# Band gap, formation energy, effective hole mass and mean nearest-neighbour distance computed for crystals that contain sodium

What follows are calculated band gap, formation energy, effective hole mass and mean nearest-neighbour distance for 8 crystals that contain sodium. I did the calculations in VASP at the LAK level.

```
crystal   structure  band gap (eV)  formation energy (eV/atom)  hole mass (mₑ)  mean nearest-neighbour distance (Å)
NaAgS        I4/mmm            2.2                       -0.82             1.2                               2.5084
Cs2NaI3       P-3m1            4.0                       -1.76             1.4                               3.6078
Na4WMoO8      F-43m            4.9                       -2.41             8.2                               1.9526
Na2WSnO6        R-3            3.4                       -2.24             3.5                               2.0177
NaGeNO          R3m            0.8                       -0.29             1.4                               1.8760
NaAgO        I4/mmm            1.5                       -1.04             2.9                               2.1824
NaPCO           R3m            2.8                       -0.63             1.2                               1.6410
Na3SbS4       I-43m            2.7                       -0.99             1.1                               2.5771
```

I get the largest band gap for Na4WMoO8 (4.9 eV) and the smallest band gap for NaGeNO (0.8 eV). Where the band gap is larger, the formation energy is mostly lower. An exception I noticed is NaPCO: its band gap of 2.8 eV is above the 1.5 eV of NaAgO, but its formation energy, -0.63 eV/atom, is higher than the -1.04 eV/atom I get for NaAgO.